### Table of density of states near the Fermi level and work function for films that contain strontium

The following data cover 7 films that contain strontium. For each, the table gives the density of states near the Fermi level and work function, calculated with r2SCAN in VASP 6.6.1. The crystal structures were relaxed beforehand with PBEsol, a different method from the one used for the values here.

```
crystal,crystal structure,film,DOS within 0.2 eV of the Fermi level (states/eV per atom),work function (eV)
Sr5Mg(10-10),R32,4.0 Å,1.37,2.58
Sr2Mg(10-10),–,"11 Å, Mg at the surface",1.12,2.91
Sr2CdPt2(100),Immm,9.1 Å,0.45,2.95
SrMn2P2(11-20),P-3m1,5.7 Å,0.49,3.02
SrMn2As2(11-20),P-3m1,4.0 Å,0.38,3.18
SrAl2(11-20),P6/mmm,11.6 Å,0.72,3.79
SrCu2As2(101),I4/mmm,7.7 Å,0.34,4.79
```

Broadly, the density of states near the Fermi level moves against the work function: a larger work function mostly goes with a lower density of states near the Fermi level. One exception is SrAl2(11-20). Its work function is larger than that of Sr2CdPt2(100) (3.79 eV against 2.95 eV), yet its density of states near the Fermi level is higher (0.72 states/eV per atom against 0.45 states/eV per atom). Among these crystals the density of states near the Fermi level is highest for Sr5Mg(10-10) and lowest for SrCu2As2(101), with values of 1.37 states/eV per atom and 0.34 states/eV per atom. The work function hardly differs between Sr2Mg(10-10) and Sr2CdPt2(100), at 2.91 eV and 2.95 eV. Their densities of states near the Fermi level, 1.12 states/eV per atom and 0.45 states/eV per atom, differ clearly.